The table lists electron affinity, surface energy and mean nearest-neighbour distance for 11 films that contain magnesium, calculated with r2SCAN in VASP 6.6.1.

```
crystal           crystal structure    film  electron affinity (eV)  surface energy (J/m²)  mean nearest-neighbour distance (Å)
MgSiO3(0001)                    R-3  13.7 Å                     0.6                  1.252                               1.8059
MgO(110)                zinc blende  16.3 Å                     2.2                  1.544                               1.9459
MgCdHgTe3(010)                 Imm2   6.9 Å                     3.8                  0.290                               2.7790
Mg4ZnO5(100)                   C2/m  17.2 Å                     3.8                  3.346                               2.0206
MgCdTe2(11-20)                  R3m   9.2 Å                     3.5                  0.323                               2.7615
Mg2Cd3Te5(11-20)                R3m   9.2 Å                     3.5                  0.310                               2.7673
MgF2(001)                      Pa-3   9.9 Å                     2.1                  0.995                               1.9528
MgSe(110)               zinc blende   8.4 Å                     3.1                  0.537                               2.5107
MgPbS2(010)                    Pmmn  14.2 Å                     3.1                  0.218                               2.6554
MgHg2S3(11-20)                 P3m1   6.2 Å                     4.2                  0.399                               2.4486
MgZnSeS(11-20)                 P3m1   8.0 Å                     3.2                  0.479                               2.3671
```

Of all entries, Mg4ZnO5(100) has the highest surface energy, 3.346 J/m², and MgPbS2(010) the lowest, 0.218 J/m². On the whole, mean nearest-neighbour distance decreases as surface energy increases. Entries with a higher surface energy mostly show a smaller mean nearest-neighbour distance. Compare Mg4ZnO5(100) (surface energy 3.346 J/m², mean nearest-neighbour distance 2.0206 Å) with MgSiO3(0001) (surface energy 1.252 J/m², mean nearest-neighbour distance 1.8059 Å). Here the crystal with the higher surface energy has the larger mean nearest-neighbour distance. Another exception occurs for Mg2Cd3Te5(11-20) relative to MgPbS2(010). Surface energy: 0.310 J/m² for Mg2Cd3Te5(11-20), 0.218 J/m² for MgPbS2(010), so the surface energy of Mg2Cd3Te5(11-20) is higher. Mean nearest-neighbour distance: 2.7673 Å for Mg2Cd3Te5(11-20), 2.6554 Å for MgPbS2(010), so the mean nearest-neighbour distance of Mg2Cd3Te5(11-20) is larger. Of the crystals in the table, 3 contain oxygen. Their mean surface energy is 2.047 J/m², compared with 0.444 J/m² for the others.